### Computed shear modulus and mean nearest-neighbour distance for crystals of space group Cm

For 12 crystals of space group Cm, I ran PET-OMat-S calculations in UPET 0.3.1 and collected the shear modulus and mean nearest-neighbour distance in the table below.

\begin{tabular}{lrr}
\hline
crystal & shear modulus (GPa) & mean nearest-neighbour distance (Å) \\
\hline
Ag2HgSiTeSe3 & 14 & 2.490 \\
Al2Ga2Sb3As & 30 & 2.591 \\
In5AsP3N & 32 & 2.439 \\
Si7Ge3SnC & 46 & 2.260 \\
Al2InB3As6 & 48 & 2.212 \\
Al5GaP5N & 50 & 2.234 \\
Si9Sn & 52 & 2.383 \\
Al2GaB3As6 & 61 & 2.199 \\
Mn5Fe5Si2B4 & 123 & 2.114 \\
Ti3CrCN3 & 156 & 2.074 \\
Si5SnC6 & 156 & 1.906 \\
ZrTa2W3C6 & 171 & 2.179 \\
\hline
\end{tabular}

The shear modulus ranges from 14 GPa for Ag2HgSiTeSe3 up to 171 GPa for ZrTa2W3C6. The mean nearest-neighbour distance and the shear modulus tend to move in opposite directions in this table.

The trend breaks for Si9Sn and Al2InB3As6. Although Si9Sn has the larger mean nearest-neighbour distance of the two (2.383 Å and 2.212 Å), its shear modulus is higher, at 52 GPa against 48 GPa. Compare Al2GaB3As6 and ZrTa2W3C6: almost equal in mean nearest-neighbour distance (2.199 Å vs. 2.179 Å), yet the shear modulus differs clearly (61 GPa vs. 171 GPa). Split the table into the 4 crystals that contain carbon and the others: the mean shear modulus is 132 GPa for the first group and 51 GPa for the second.

These results do not establish that all the crystals can be made, and some of them have only been described on paper.